Below are the minimum direct gaps of 14 crystals of two elements, as calculated using PBE+rVV10L in VASP. Relaxed structures from PBEsol served as the starting point for these calculations. Mean atomic masses are taken from the formulae rather than from the calculations.

```
crystal             minimum direct gap (eV)  mean atomic mass (u)
Si3Ge (Cm)                             0.64                    39
SiO2 (P3_221)                          6.04                    20
SiO2 (I4/mmm)                          5.24                    20
SiGe (R3m)                             0.69                    50
Cu2O (Pn-3m)                           0.54                    48
SnO2 (Pbcn)                            1.31                    50
SbO2 (C2/c)                            2.34                    51
SiO2 (P4_12_12)                        5.48                    20
ZnSe (wurtzite)                        1.35                    72
BeSe (zinc blende)                     4.31                    44
ZnO (wurtzite)                         0.72                    41
P2Se5 (Fdd2)                           0.52                    65
SiGe9 (Imm2)                           0.25                    68
SiO2 (P4_32_12)                        5.40                    20
```

The data suggest that the minimum direct gap is generally smaller for crystals with a higher mean atomic mass. SbO2 and Si3Ge are an exception: the mean atomic mass of SbO2 is higher (51 u against 39 u), but its minimum direct gap of 2.34 eV is larger than that of Si3Ge (0.64 eV).